For each of 7 films that contain arsenic, the table gives the minimum direct gap and mean nearest-neighbour distance as calculated with AM05 in SIESTA 5.4.2.

```
crystal            crystal structure                     film  minimum direct gap (eV)  mean nearest-neighbour distance (Å)
BaZn2As2(101)                 I4/mmm                   11.7 Å                    0.567                                 2.67
SbAs(11-20)                      R3m                   10.1 Å                    0.224                                 2.65
GaIn4As4P(100)                 I-4m2                    8.4 Å                    1.007                                 2.57
GaAs(110)                zinc blende                   10.0 Å                    1.155                                 2.46
Cd2Si2AsP3(11-20)                  –   8 Å, As at the surface                    0.675                                 2.31
Zn3AsP5(001)                       –  14 Å, As at the surface                    1.835                                 2.25
AgAsO2(001)                       C2                    6.3 Å                    2.460                                 1.92
```

The minimum direct gap and the mean nearest-neighbour distance tend to move in opposite directions in this set. Against this trend, BaZn2As2(101) has a mean nearest-neighbour distance of 2.67 Å, which is larger than the 2.65 Å of SbAs(11-20), although its minimum direct gap of 0.567 eV is larger than the 0.224 eV of SbAs(11-20). The mean nearest-neighbour distance is largest for BaZn2As2(101) (2.67 Å) and smallest for AgAsO2(001) (1.92 Å).